**Point defects in crystals that contain gold: defect formation energy and density of states near the Fermi level**

The following table holds 15 point defects in crystals that contain gold. For each of them the defect formation energy and density of states near the Fermi level were calculated with r2SCAN, and the program used was GPAW 26.7.0.

\begin{tabular}{lrrrr}
\hline
crystal & crystal structure & defect & defect formation energy (eV) & DOS within 0.4 eV of the Fermi level (states/eV per atom) \\
\hline
BaAu2 & P6/mmm & Ba vacancy, cell of 35 atoms & 3.386 & 0.263 \\
Zr3Au & Pm-3n & Au vacancy, cell of 31 atoms & 2.904 & 0.999 \\
InAuO2 & R-3m & Au interstitial, cell of 29 atoms & 2.819 & 0.072 \\
YAuSn & P6\_3mc & Y-on-Au antisite, cell of 36 atoms & 2.584 & 0.282 \\
AuPt & R-3m & N interstitial, cell of 33 atoms & 2.243 & 0.504 \\
Li2AuGe & F-43m & Au vacancy, cell of 31 atoms & 1.858 & 0.267 \\
Mg2Au3 & P-3m1 & Mg vacancy, cell of 29 atoms & 1.852 & 0.296 \\
Li2CdAu & Heusler & Cd-on-Au antisite, cell of 32 atoms & 0.909 & 0.278 \\
Ti3Au & Pm-3n & Ti-on-Au antisite, cell of 32 atoms & 0.847 & 1.167 \\
InAg9AuSn & P4mm & Ag vacancy (next to 8 Ag and 4 Au), cell of 23 atoms & 0.764 & 0.299 \\
CuAu3 & Cu3Au type & Au vacancy, cell of 31 atoms & 0.541 & 0.262 \\
HfAu2 & I4/mmm & Au vacancy, cell of 26 atoms & 0.438 & 0.455 \\
Ag6AuPd & P4/mmm & Ag-on-Au antisite, cell of 32 atoms & 0.219 & 0.240 \\
Au5Sn & R32 & Au vacancy (next to 9 Au and 3 Sn), cell of 23 atoms & 0.111 & 0.278 \\
ZnAu & CsCl type & Au vacancy, cell of 31 atoms & 0.024 & 0.233 \\
\hline
\end{tabular}

For these crystals, the density of states near the Fermi level does not rise or fall in any regular way with the defect formation energy. The defect formation energy ranges from 0.024 eV for the Au vacancy in ZnAu up to 3.386 eV for the Ba vacancy in BaAu2.